Below, electronic permittivity and mean nearest-neighbour distance for 6 crystals that contain bromine. All of it was calculated in the unnamed code at the LDA level.

| crystal | structure | electronic relative permittivity | mean nearest-neighbour distance (Å) |
|---|---|---|---|
| NaYAsBr | R3m | 6.8 | 2.84 |
| La2I3Br3 | Amm2 | 5.6 | 3.07 |
| Rb2TeBr5Cl | I4mm | 4.7 | 2.86 |
| Rb2TeBr3Cl3 | Fmm2 | 4.3 | 2.81 |
| Rb2TeBrCl5 | I4mm | 4.0 | 2.76 |
| Rb2TeBr6 | Fm-3m | 4.8 | 2.90 |

The highest electronic permittivity belongs to NaYAsBr, at 6.8, and the lowest electronic permittivity to Rb2TeBrCl5, at 4.0. Crystals with a larger mean nearest-neighbour distance tend to have a higher electronic permittivity as well, though not in every case.

Compare Rb2TeBr6 and NaYAsBr. The mean nearest-neighbour distance of Rb2TeBr6 is larger (2.90 Å against 2.84 Å), but its electronic permittivity is lower (4.8 against 6.8). Averaged over the 3 crystals that contain chlorine, the electronic permittivity is 4.3, against 5.7 for the rest.